Crystals of two elements: computed Fermi velocities

The table lists the Fermi velocities of 9 crystals of two elements, which we calculate with MS2 in GPAW. We take the crystal structures as relaxed with PBEsol and do not relax them again. We compute the mean atomic mass from the formula rather than from the simulations.

| crystal | mean Fermi velocity (×10⁵ m/s) | mean atomic mass (u) |
|---|---|---|
| SiGe (I-4m2) | 13.5 | 50.36 |
| GaSi (I-4m2) | 11.8 | 48.90 |
| Ba2P (R-3m) | 3.5 | 101.88 |
| Ga3W (I4/mmm) | 3.6 | 98.25 |
| TiGa3 (I4/mmm) | 5.9 | 64.26 |
| CrTe (NiAs type) | 3.9 | 89.80 |
| AlAs (rock salt) | 7.2 | 50.95 |
| Fe3Sn (Fm-3m) | 3.3 | 71.56 |
| TaAl3 (I4/mmm) | 3.5 | 65.47 |

Among the crystals, SiGe reaches the highest Fermi velocity with 13.5 ×10⁵ m/s, while Fe3Sn shows the lowest Fermi velocity with 3.3 ×10⁵ m/s. In most cases a higher Fermi velocity comes with a lower mean atomic mass. Ga3W departs from this tendency. Its Fermi velocity is higher than that of Fe3Sn (3.6 ×10⁵ m/s against 3.3 ×10⁵ m/s), but its mean atomic mass is higher (98.25 u against 71.56 u).